### Table of minimum direct gap, formation energy and mean nearest-neighbour distance for crystals of three elements

For 7 crystals of three elements, the table gives the minimum direct gap, formation energy and mean nearest-neighbour distance as calculated with PBEsol in GPAW.

| crystal | structure | minimum direct gap (eV) | formation energy (eV/atom) | mean nearest-neighbour distance (Å) |
|---|---|---|---|---|
| CsKS | P4/nmm | 2.378 | −1.0789 | 3.20 |
| CsLiS | P6_3/mmc | 2.314 | −1.1648 | 2.83 |
| Ba2HF3 | R3m | 4.102 | −3.0215 | 2.67 |
| NaSbS3 | R3c | 0.378 | −0.3257 | 2.51 |
| YAlS3 | R-3c | 1.325 | −1.5029 | 2.43 |
| CdPdP4 | Pc | 0.472 | −0.1763 | 2.28 |
| HfSnO4 | Pnc2 | 3.017 | −2.6196 | 2.03 |

On the whole, the minimum direct gap falls as the formation energy rises, though not in every case. A counterexample is CsKS, whose formation energy of −1.0789 eV/atom is higher than the −1.5029 eV/atom of YAlS3, while its minimum direct gap, 2.378 eV, is larger than the 1.325 eV found for YAlS3. No crystal in the table exceeds the formation energy of CdPdP4 (−0.1763 eV/atom), and none falls below that of Ba2HF3 (−3.0215 eV/atom).